Change in volume per atom and distance to the site's neighbours across point defects in crystals that contain sulfur

This entry collects the change in volume per atom and distance to the site's neighbours of 13 point defects in crystals that contain sulfur. All values come from r2SCAN calculations run in the unnamed code.

| crystal | crystal structure | defect | change in volume (%) | mean distance to neighbours (Å) |
|---|---|---|---|---|
| Ag2S3 | Fdd2 | Cu-doped, cell of 30 atoms | -6.094 | 2.23 |
| Pb3Se2S | Immm | Li-doped, cell of 30 atoms | -2.597 | 2.99 |
| NbS | NiAs type | N-doped, cell of 36 atoms | -1.143 | 2.29 |
| InS | Pnnm | Ga-doped, cell of 32 atoms | -0.690 | 2.44 |
| Cd6SeS5 | P3m1 | As-doped, cell of 48 atoms | -0.091 | 2.60 |
| SrS | rock salt | P-doped, cell of 54 atoms | 0.381 | 3.07 |
| CsCrS2 | R-3m | P-doped, cell of 28 atoms | 0.383 | 2.40 |
| CsAg3S2 | C2/m | As-doped, cell of 36 atoms | 0.455 | 2.62 |
| Co2NiS4 | spinel | 6.25% As | 0.714 | 2.33 |
| CuAgHgSnS4 | I-4 | Mn-doped, cell of 64 atoms | 1.071 | 2.40 |
| Zn2CdHgS4 | P3m1 | Al-doped, cell of 32 atoms | 1.383 | 2.32 |
| ScS | rock salt | 12.5% Se | 2.167 | 2.76 |
| Mg2InCuS4 | I-42m | Cd-doped, cell of 32 atoms | 3.273 | 2.54 |

Within this table there is no discernible connection between the distance to the site's neighbours and the change in volume per atom. Of the crystals in the table, P-doped SrS has the largest distance to the site's neighbours, at 3.07 Å, and Cu-doped Ag2S3 has the smallest, at 2.23 Å.